### Minimum direct gap, formation energy and mean nearest-neighbour distance of crystals that contain tellurium: calculated values

We calculated the minimum direct gap, formation energy and mean nearest-neighbour distance of 11 crystals that contain tellurium with LAK, running VASP 6.6.1, and the values are set out in the table below.

```
crystal            minimum direct gap (eV)  formation energy (eV/atom)  mean nearest-neighbour distance (Å)
BeTeO4 (I-4)                          3.81                      −1.583                               1.6575
CaTe (rock salt)                      3.24                      −1.742                               3.2206
Mg5Te3Se2 (I-4m2)                     2.86                      −1.128                               2.6962
Sc2TeO2 (I4/mmm)                      2.06                      −2.947                               2.3604
BaMgTe4 (P2_1/c)                      1.64                      −0.893                               2.9699
CuTeCN (P6_3mc)                       1.54                       0.236                               1.5861
CdPb5Te6 (C2/m)                       1.35                      −0.475                               3.2415
Zn2TeSe (P3m1)                        1.16                      −0.722                               2.5458
BaTiTe3 (P3m1)                        0.58                      −0.863                               3.0088
OsTe2 (Pa-3)                          0.40                      −0.083                               2.7001
GeTe (rock salt)                      0.21                       0.114                               3.0545
```

The formation energy ranged from −2.947 eV/atom for Sc2TeO2 to 0.236 eV/atom for CuTeCN. The formation energy and the minimum direct gap largely ran against each other: a higher formation energy usually came with a smaller minimum direct gap. This did not hold for CuTeCN and BaTiTe3. The formation energy of CuTeCN was higher (0.236 eV/atom against −0.863 eV/atom), while its minimum direct gap was larger (1.54 eV against 0.58 eV). The tendency was likewise broken by BeTeO4 when set beside Sc2TeO2. Its formation energy was higher, −1.583 eV/atom as opposed to −2.947 eV/atom for Sc2TeO2, while its minimum direct gap was larger, 3.81 eV as opposed to 2.06 eV.